This table lists the band gap and net spin moment per atom of 7 films that contain nickel, which I calculated with HSE06 in the unnamed code. The structures used here had already been relaxed with r2SCAN.

<table>
<tr><th>crystal</th><th>crystal structure</th><th>film</th><th>band gap (eV)</th><th>net moment per atom (μB)</th></tr>
<tr><td>InNi3(0001)</td><td>P6_3/mmc</td><td>6.2 Å</td><td>0.0</td><td>0.468</td></tr>
<tr><td>MnNiF6(11-20)</td><td>R-3</td><td>9.9 Å</td><td>0.5</td><td>0.625</td></tr>
<tr><td>FeCo8Ni3(10-10)</td><td>P-31m</td><td>7.4 Å</td><td>0.0</td><td>1.798</td></tr>
<tr><td>Ni2Cu7(10-10)</td><td>P-31m</td><td>3.7 Å</td><td>0.0</td><td>0.220</td></tr>
<tr><td>Mg4NiO5(100)</td><td>C2/m</td><td>17.1 Å</td><td>0.5</td><td>0.200</td></tr>
<tr><td>FeCo4Ni4(001)</td><td>I4/mmm</td><td>3.5 Å</td><td>0.0</td><td>1.627</td></tr>
<tr><td>NbNiO4(001)</td><td>P2/c</td><td>5.0 Å</td><td>2.1</td><td>0.167</td></tr>
</table>

Most crystals with a larger net spin moment per atom come out with a smaller band gap. This does not hold for MnNiF6(11-20) and Ni2Cu7(10-10): MnNiF6(11-20) has the larger net spin moment per atom of the two, 0.625 μB against 0.220 μB, and still the larger band gap, 0.5 eV against 0.0 eV. In this table FeCo8Ni3(10-10) reaches the largest net spin moment per atom, 1.798 μB, while NbNiO4(001) has the smallest net spin moment per atom, 0.167 μB.